For 12 crystals that contain palladium, the net spin moment per atom, density of states near the Fermi level and Fermi velocity were calculated with r2SCAN in VASP 6.6.1 and are given in the table. All structures had been relaxed with PBEsol before the values were calculated. Unlike the other values, the mean atomic mass is obtained from the formula alone.

| crystal | net moment per atom (μB) | DOS within 0.2 eV of the Fermi level (states/eV per atom) | mean atomic mass (u) | mean Fermi velocity (×10⁵ m/s) |
|---|---|---|---|---|
| Ni3Pd (P-6m2) | 0.64 | 1.7 | 70.6 | 2.193 |
| NiPd (P-3m1) | 0.54 | 1.5 | 82.6 | 2.498 |
| NiPd (WC type) | 0.60 | 1.4 | 82.6 | 2.394 |
| Ni2Pd (Immm) | 0.63 | 1.3 | 74.6 | 2.920 |
| CoNiPd2 (Pmmm) | 0.87 | 1.0 | 82.6 | 3.198 |
| FeCoPd (P3m1) | 1.70 | 1.0 | 73.7 | 2.887 |
| Fe2CoPd (P-6m2) | 2.01 | 0.9 | 69.3 | 2.868 |
| CoNi2Pd (P2/m) | 0.94 | 0.9 | 70.7 | 3.264 |
| Fe2NiPd (P3m1) | 1.69 | 0.8 | 69.2 | 3.364 |
| CoPd3 (P4/mmm) | 0.77 | 0.8 | 94.5 | 3.709 |
| Fe2PdPt (Pmmm) | 1.74 | 0.6 | 103.3 | 4.956 |
| MnCoNiPd (Pmm2) | 1.66 | 0.5 | 69.7 | 4.533 |

The net spin moment per atom mostly decreases as the density of states near the Fermi level increases. An exception is FeCoPd: its density of states near the Fermi level is higher than that of CoPd3 (1.0 states/eV per atom against 0.8 states/eV per atom), yet its net spin moment per atom is larger (1.70 μB against 0.77 μB). The mean net spin moment per atom is 1.78 μB for the 4 crystals that contain iron and 0.83 μB for all others in the table. Fe2CoPd has the largest net spin moment per atom of the table, 2.01 μB, and NiPd (P-3m1) the smallest, 0.54 μB.